## Computed band gap and effective electron mass across crystals that contain sodium

Each row below is one of 11 crystals that contain sodium, with its band gap and effective electron mass as calculated by Quantum ESPRESSO 7.5 using PBE. The structures used here were relaxed beforehand with PBEsol.

| crystal | band gap (eV) | electron mass (mₑ) |
|---|---|---|
| Na3LiNb4O12 (R3) | 3.0 | 1.05 |
| NaBiO3 (R3c) | 0.5 | 0.66 |
| CsNaI2O8 (R-3m) | 2.4 | 0.62 |
| RbNaI2O8 (R-3m) | 2.4 | 0.61 |
| RbNaLi2Se4 (P-6m2) | 0.7 | 0.58 |
| NaYF4 (R-3m) | 6.9 | 0.57 |
| NaLiAl2O4 (C222_1) | 4.2 | 0.46 |
| NaLiSe2 (P6_3/mmc) | 0.4 | 0.31 |
| NaAlTe2 (I4/mcm) | 1.2 | 0.28 |
| NaLiAl2Se4 (C222_1) | 2.6 | 0.26 |
| NaIn5S8 (F-43m) | 0.5 | 0.10 |

If you sort by effective electron mass, Na3LiNb4O12 comes out on top with 1.05 mₑ, while NaIn5S8 sits at the bottom with 0.10 mₑ. The effective electron mass does not follow the band gap in any obvious pattern within this set. Keep in mind that these results say nothing about whether each crystal can be made. Some are known only from calculations.